The following table gives calculated elastic constant C13 and minimum optical phonon frequency for 15 crystals that contain vanadium. The calculations used PBE and were carried out in VASP.

<table>
<tr><th>crystal</th><th>C13 (GPa)</th><th>min. optical phonon at Γ (cm⁻¹)</th></tr>
<tr><td>NaLiV2O4 (P-3m1)</td><td>44.2</td><td>93.65</td></tr>
<tr><td>VAlC2 (P3m1)</td><td>89.9</td><td>124.29</td></tr>
<tr><td>Ta2VC3 (P-3m1)</td><td>197.8</td><td>97.27</td></tr>
<tr><td>ZrVSi2 (R-3m)</td><td>123.3</td><td>203.22</td></tr>
<tr><td>HfVN2 (P4/mmm)</td><td>83.6</td><td>139.50</td></tr>
<tr><td>TiVMnCo (P4mm)</td><td>130.9</td><td>162.72</td></tr>
<tr><td>VNi2 (I4/mmm)</td><td>141.1</td><td>206.28</td></tr>
<tr><td>TiVC2 (P4/mmm)</td><td>119.5</td><td>278.18</td></tr>
<tr><td>LuYV2O8 (I-4m2)</td><td>85.1</td><td>100.93</td></tr>
<tr><td>VAl (P4/mmm)</td><td>97.3</td><td>252.51</td></tr>
<tr><td>TaVC (P3m1)</td><td>121.6</td><td>175.49</td></tr>
<tr><td>Li2NbVO6 (R-3)</td><td>86.7</td><td>-345.32</td></tr>
<tr><td>TaVN2 (P-6m2)</td><td>131.8</td><td>218.22</td></tr>
<tr><td>VRuSi2 (P4/mmm)</td><td>149.0</td><td>87.41</td></tr>
<tr><td>VMoC2 (P4/mmm)</td><td>151.2</td><td>189.93</td></tr>
</table>

Of the crystals listed, TiVC2 has the highest minimum optical phonon frequency (278.18 cm⁻¹) and Li2NbVO6 has the lowest minimum optical phonon frequency (-345.32 cm⁻¹). Comparing the minimum optical phonon frequency column with the elastic constant C13 column, we find no clear pattern between the two. Splitting the table by whether the crystals contain oxygen gives a mean minimum optical phonon frequency of -50.25 cm⁻¹ for those 3 crystals and 177.92 cm⁻¹ for the rest. Negative entries in the frequency table are the usual shorthand for imaginary phonon frequencies. Any structure that shows one is not stable in this form.